Calculated mean nearest-neighbour distance, Debye temperature and bulk modulus of crystals of four elements

Calculated mean nearest-neighbour distance, Debye temperature and bulk modulus are given for 19 crystals of four elements, using SevenNet-0 as implemented in SevenNet 0.13.0.

| crystal | structure | mean nearest-neighbour distance (Å) | elastic Debye temperature (K) | bulk modulus (GPa) |
|---|---|---|---|---|
| AlGaIn2Sb4 | Cm | 2.75 | 167.8 | 38.85 |
| Al5Ni3CuIr | P4mm | 2.52 | 280.1 | 158.22 |
| Hf5AlSiC3 | R3m | 2.40 | 346.8 | 159.77 |
| CoNiRuSi6 | I4mm | 2.35 | 230.4 | 154.78 |
| Co5Ni3Si3Ge5 | Pm | 2.34 | 351.6 | 161.36 |
| AlGaCdS4 | I-4 | 2.32 | 275.3 | 34.88 |
| Ca2AuBrO2 | R-3m | 2.32 | 244.6 | 57.56 |
| SrHf2PbO6 | Fm-3m | 2.25 | 436.5 | 166.93 |
| BaSrZr2O6 | Pmm2 | 2.24 | 493.2 | 143.74 |
| TiNbCN | P3m1 | 2.20 | 640.1 | 257.70 |
| KTiTlF6 | P3m1 | 2.14 | 175.8 | 24.39 |
| CsLaGe2O6 | P4/mmm | 2.12 | 512.2 | 143.27 |
| Ba2LaPO6 | Fm-3m | 2.07 | 416.2 | 141.30 |
| Mg2Sc3GaO8 | R-3m | 2.04 | 603.0 | 143.05 |
| Lu2YAlO6 | R-3 | 2.04 | 442.5 | 132.14 |
| Nb2VSnO8 | Imm2 | 2.01 | 475.9 | 144.75 |
| Y2TaNbO8 | C2 | 1.98 | 435.1 | 137.82 |
| HfSiSn2O8 | P2 | 1.92 | 511.3 | 197.98 |
| NaLiAl2O4 | C222_1 | 1.87 | 583.1 | 80.05 |

- Mean nearest-neighbour distances range from 1.87 Å for NaLiAl2O4 to 2.75 Å for AlGaIn2Sb4.
- Where the Debye temperature is higher, the mean nearest-neighbour distance is usually smaller.
- This does not hold for TiNbCN and Y2TaNbO8: TiNbCN has the higher Debye temperature (640.1 K against 435.1 K), but its mean nearest-neighbour distance is larger (2.20 Å against 1.98 Å).

These results do not establish that every crystal listed can be made, and some are known only from calculations.